# Data on density and mean nearest-neighbour distance for crystals that contain sulfur

For 7 crystals that contain sulfur, the density and mean nearest-neighbour distance were calculated with r2SCAN+rVV10 using the unnamed plane-wave code and are given below.

| crystal | structure | density (g/cm³) | mean nearest-neighbour distance (Å) |
|---|---|---|---|
| Nb2S5 | Pmmn | 3.0 | 2.2583 |
| MnS2 | R-3m | 3.3 | 2.3361 |
| In2SeS | P-3m1 | 5.1 | 2.5829 |
| AgGaS2 | P3m1 | 5.4 | 2.4338 |
| Sn4Te2SeS | Pm | 5.9 | 2.7495 |
| CdPbS2 | I4/mcm | 7.1 | 2.7184 |
| Pb4Se3S | Pmmm | 8.1 | 3.0268 |

In most cases, the mean nearest-neighbour distance is larger where the density is higher. The trend does not hold for AgGaS2 and In2SeS. Although the density of AgGaS2 is higher (5.4 g/cm³ versus 5.1 g/cm³), its mean nearest-neighbour distance, 2.4338 Å, is smaller than that of In2SeS, 2.5829 Å.